Mean nearest-neighbour distance, elastic constant C13 and band gap, crystals that contain chlorine

Calculated mean nearest-neighbour distance, elastic constant C13 and band gap for 7 crystals that contain chlorine. Method vdW-DF-cx, program SIESTA. Mean atomic mass is not a calculated result. It follows from the formula.

```
crystal,mean atomic mass (u),mean nearest-neighbour distance (Å),C13 (GPa),band gap (eV)
Mg2PCl (R3m),29,2.50,17,0.294
AlInPCl (R3m),52,2.60,15,0.488
NiCl2 (R-3m),43,2.38,11,0.816
Cd2I3Cl (R-3m),107,2.87,9,1.897
LiNbCl6 (R-3),39,2.39,12,1.933
K5ICl4 (R-3m),46,3.20,13,3.825
MgCl2 (CdI2 type),32,2.53,6,5.603
```

Of all entries, Mg2PCl has the highest elastic constant C13 and MgCl2 the lowest (17 GPa and 6 GPa). Crystals with a higher elastic constant C13 mostly have a smaller band gap. K5ICl4 and NiCl2 go against the trend. Elastic constant C13: 13 GPa and 11 GPa. Band gap: 3.825 eV and 0.816 eV, so the band gap of K5ICl4 is larger.